## Calculated defect formation energy and gap between filled and empty levels of point defects in crystals that contain tin

The data set covers 13 point defects in crystals that contain tin. For each of them it gives the defect formation energy and gap between filled and empty levels, calculated with PBE+D3(BJ) using GPAW.

| crystal | crystal structure | defect | defect formation energy (eV) | gap between filled and empty levels (eV) |
|---|---|---|---|---|
| ZrSnS4 | P-3m1 | Zr interstitial, cell of 25 atoms | -2.4 | 0.00 |
| ZrHfSnS6 | P3m1 | Hf interstitial, cell of 37 atoms | -2.2 | 0.00 |
| TiSnS4 | P-3m1 | H interstitial, −1.2% biaxial strain in the (0001) plane, cell of 25 atoms | 0.1 | 0.00 |
| PtSnS4 | P2/m | Pt-on-Sn antisite, cell of 24 atoms | 0.4 | 0.73 |
| GeSn2Se5S | Cm | Se-on-Ge antisite, cell of 36 atoms | 0.8 | 0.31 |
| ZrSnSe2S2 | Pm | Se vacancy (next to 2 Sn and 1 Zr), cell of 23 atoms | 1.0 | 0.03 |
| TiSn3Se4S4 | P3m1 | Se vacancy (site 3 of 4), cell of 35 atoms | 1.3 | 0.08 |
| SnBi2Sb2Te7 | P-3m1 | Bi vacancy, cell of 35 atoms | 2.0 | 0.00 |
| HfTiSn2S8 | P3m1 | S-on-Sn antisite (site 2 of 2), cell of 36 atoms | 2.6 | 0.45 |
| Ti2Sn2SeS7 | P3m1 | Sn-on-Ti antisite (next to 6 S), cell of 36 atoms | 2.9 | 0.00 |
| SnSe2 | CdI2 type | Sn vacancy, cell of 26 atoms | 2.9 | 0.12 |
| Sn3SeS5 | P3m1 | S-on-Sn antisite (site 1 of 3), cell of 36 atoms | 2.9 | 0.71 |
| SnS2 | CdI2 type | Sn interstitial, cell of 28 atoms | 3.0 | 0.00 |

As far as this table goes, defect formation energy does not follow gap between filled and empty levels in any clear way.

Each defect is neutral, with its energy given for atoms exchanged with the pure elements.